For each of 12 crystals with the cubic perovskite structure, the elastic constant C44, elastic constant C12 and transverse speed of sound were calculated with r2SCAN, using GPAW 26.7.0, and are entered in the table.

```
crystal  C44 (GPa)  C12 (GPa)  transverse speed of sound (km/s)
BaTiS3        45.1         55                              3.23
BaTiSe3       32.6         49                              2.37
CsGeCl3       13.8         15                              2.23
CsGeBr3       11.9         12                              1.87
CsHgCl3       11.3         23                              1.66
CsGeI3        10.4          9                              1.66
CsCdI3        10.0         14                              1.50
CsSnCl3        6.3         10                              1.80
CsSnI3         5.1          5                              1.43
CsPbBr3        4.9          7                              1.42
CsPbI3         4.2          5                              1.30
KPbCl3         3.6          7                              1.66
```

In crystals whose transverse speed of sound is higher, the elastic constant C44 is mostly higher. KPbCl3 goes against this: its transverse speed of sound is higher than that of CsSnI3 (1.66 km/s against 1.43 km/s), yet its elastic constant C44 of 3.6 GPa is lower than the 5.1 GPa of CsSnI3. Split by whether they contain caesium: 9 crystals do, with a mean transverse speed of sound of 1.65 km/s, and the rest average 2.42 km/s.